Below are the defect formation energy and maximum shift of a host atom for 8 point defects in crystals that contain aluminium. I obtained every value from LDA calculations run in the unnamed code.

\begin{tabular}{lrrrr}
\hline
crystal & crystal structure & defect & defect formation energy (eV) & max. shift of a host atom (Å) \\
\hline
YAl3O6 & R3 & Al vacancy (site 1 of 3), cell of 39 atoms & 12.3 & 0.65 \\
ScAlN2 & P3m1 & Sc vacancy, cell of 35 atoms & 10.7 & 0.16 \\
GaAlAs2 & P-4m2 & As vacancy, cell of 63 atoms & 3.6 & 0.32 \\
AlGaInAs3 & Cm & As vacancy (next to 2 Al and 2 In), cell of 35 atoms & 2.7 & 0.55 \\
Al5GaAs3P2N & Cm & As vacancy (site 1 of 3), cell of 35 atoms & 2.5 & 0.50 \\
MgSc4Al2Cd & R-3m & Sc-on-Cd antisite, cell of 32 atoms & 1.1 & 0.09 \\
Y2ScAlN4 & R-3m & Y-on-Sc antisite, cell of 32 atoms & 0.8 & 0.06 \\
Ti5Al2C3 & R-3m & O interstitial, cell of 41 atoms & -4.4 & 0.12 \\
\hline
\end{tabular}

- Of the crystals in the table, the Al vacancy in YAl3O6 has the highest defect formation energy (12.3 eV) and the O interstitial in Ti5Al2C3 the lowest defect formation energy (-4.4 eV).
- I see a general tendency for a higher defect formation energy to go with a larger maximum shift of a host atom.
- The trend does not hold for the Sc vacancy in ScAlN2 and the As vacancy in AlGaInAs3. Although the defect formation energy of the Sc vacancy in ScAlN2 is higher (10.7 eV compared with 2.7 eV), its maximum shift of a host atom of 0.16 Å is smaller than the 0.55 Å of the As vacancy in AlGaInAs3.

I treat the defects as neutral, with energies for atoms exchanged with the pure elements.